Calculated maximum zone-centre phonon frequency without LO shift, mean nearest-neighbour distance and minimum optical phonon frequency of crystals of two elements

Below, the maximum zone-centre phonon frequency without LO shift, mean nearest-neighbour distance and minimum optical phonon frequency are listed for 6 crystals of two elements. These values were obtained from calculations with PBE in the unnamed code.

```
crystal  structure  max. phonon at Γ, no LO shift (cm⁻¹)  mean nearest-neighbour distance (Å)  min. optical phonon at Γ (cm⁻¹)
Al2Os       I4/mmm                                   455                                 2.62                            242.8
AlCu          R-3m                                   294                                 2.61                            165.4
RhSn     NiAs type                                   196                                 2.70                            135.7
InN       wurtzite                                   540                                 2.18                             83.9
Ag2O         Pn-3m                                   511                                 2.08                             44.4
GeF2          Pnma                                   519                                 1.95                            −96.5
```

The mean nearest-neighbour distance ranges from 1.95 Å for GeF2 to 2.70 Å for RhSn. A tendency can be seen for the minimum optical phonon frequency to be higher where the mean nearest-neighbour distance is larger. An exception is seen with RhSn and Al2Os: RhSn has the larger mean nearest-neighbour distance (2.70 Å against 2.62 Å), yet its minimum optical phonon frequency (135.7 cm⁻¹) is lower than that of Al2Os (242.8 cm⁻¹). In the table of phonon frequencies, a negative value should be read as an imaginary frequency. Where one appears, the structure is not stable in the form that was computed.